Here we list 12 films that contain fluorine together with their electron affinity, surface energy and band gap. The values are results of PBEsol calculations that we run in VASP.

| crystal | crystal structure | film | electron affinity (eV) | surface energy (J/m²) | band gap (eV) |
|---|---|---|---|---|---|
| LiAgF4(001) | P2_1/c | 12.1 Å | 7.9 | 0.19 | 0.6 |
| InF3(11-20) | R-3c | 10.8 Å | 6.7 | 0.72 | 2.9 |
| MnZnCl2F2(100) | Cmmm | 13.6 Å | 5.4 | 0.21 | 0.9 |
| MgCdF4(100) | Cmmm | 7.0 Å | 4.7 | 0.58 | 3.8 |
| AgHF2(11-20) | R-3m | 3.7 Å | 3.9 | 0.17 | 2.5 |
| LiSbBr2F2(100) | Pmn2_1 | 3.9 Å | 3.8 | 0.08 | 3.0 |
| LiAlF4(110) | P-43m | 11.7 Å | 3.2 | 0.29 | 6.5 |
| Sn2IF3(110) | Cmcm | 4.1 Å | 2.9 | 0.14 | 2.7 |
| Cs2SnF6(11-20) | P-3m1 | 12.6 Å | 2.8 | 0.26 | 5.2 |
| SrCa2F6(100) | I4/mmm | 5.9 Å | 1.0 | 0.64 | 5.4 |
| SrF2(110) | fluorite | 8.2 Å | 0.9 | 0.57 | 5.7 |
| CsF(110) | rock salt | 12.8 Å | 0.7 | 0.26 | 4.4 |

Of all crystals in the table, LiAlF4(110) has the largest band gap (6.5 eV) and LiAgF4(001) the smallest (0.6 eV). Crystals with a larger band gap mostly have a smaller electron affinity. Compare LiAlF4(110) with CsF(110): LiAlF4(110) has the larger band gap, 6.5 eV against 4.4 eV, while its electron affinity of 3.2 eV is larger than the 0.7 eV of CsF(110).